For 10 crystals that contain niobium, GPAW calculations at the PBE level give the densities of states near the Fermi level shown below. Structural relaxation used a different method, PBEsol. Mean atomic mass comes from the formula, not from the calculations. Not all of these crystals are necessarily makeable, which these calculations cannot show. Some exist only on paper.

| crystal | structure | DOS within 0.2 eV of the Fermi level (states/eV per atom) | mean atomic mass (u) |
|---|---|---|---|
| Nb3Pb | Pm-3n | 1.4 | 121 |
| NbPd3 | I4/mmm | 0.5 | 103 |
| NbRu | P4/mmm | 1.2 | 97 |
| Li2NbBiSe6 | P4/m | 0.3 | 79 |
| TaNbCo6 | P-6m2 | 0.9 | 78 |
| TaNbN2 | P-3m1 | 0.3 | 75 |
| Nb2N | P-31m | 0.4 | 67 |
| HfNb2MoN4 | Pmm2 | 0.2 | 65 |
| NbN | NiAs type | 0.2 | 53 |
| ZrNb3CN3 | Pm | 0.4 | 53 |

Averaged over the 5 crystals that contain nitrogen, the density of states near the Fermi level is 0.3 states/eV per atom. Over the remaining crystals it is 0.9 states/eV per atom. The mean atomic mass is mostly higher where the density of states near the Fermi level is higher. Nb2N and Li2NbBiSe6 break the pattern. The density of states near the Fermi level of Nb2N is higher (0.4 states/eV per atom against 0.3 states/eV per atom), but its mean atomic mass is lower (67 u against 79 u). The tendency also fails for ZrNb3CN3 and TaNbN2. Although the density of states near the Fermi level of ZrNb3CN3 is higher (0.4 states/eV per atom against 0.3 states/eV per atom), its mean atomic mass is lower (53 u against 75 u).